Calculations with PBE in SIESTA 5.4.2 gave the density of states near the Fermi level and work function of 11 films with (10-10) faces. These values are collected in the table. Before these calculations, the structures had been relaxed with PBEsol.

```
crystal            crystal structure    film  DOS within 0.2 eV of the Fermi level (states/eV per atom)  work function (eV)
LiC6(10-10)                   P6/mmm   3.7 Å                                                       0.19               6.212
LiTlGe(10-10)                 P6_3mc  15.6 Å                                                       0.20               3.789
Cu(10-10)                        hcp  13.1 Å                                                       0.33               4.660
Na2Li4InSb(10-10)               R-3m   5.6 Å                                                       0.35               2.421
YAgSi(10-10)                   P-62m   6.0 Å                                                       0.42               2.573
LiMg2(10-10)                   P-3m1   5.5 Å                                                       0.56               2.985
ScTe(10-10)                NiAs type   7.0 Å                                                       0.65               3.535
CoCu3Sn4(10-10)                P-3m1   7.0 Å                                                       0.70               3.971
Hf2S(10-10)                 P6_3/mmc   8.7 Å                                                       0.86               3.417
ScHf5(10-10)                   P-62m   4.8 Å                                                       1.33               2.832
Pd(10-10)                   P6_3/mmc   7.1 Å                                                       2.30               5.172
```

The table shows no clear relation between the work function and the density of states near the Fermi level. The mean density of states near the Fermi level is 0.33 states/eV per atom for the 4 crystals that contain lithium. It is 0.94 states/eV per atom for the remaining ones.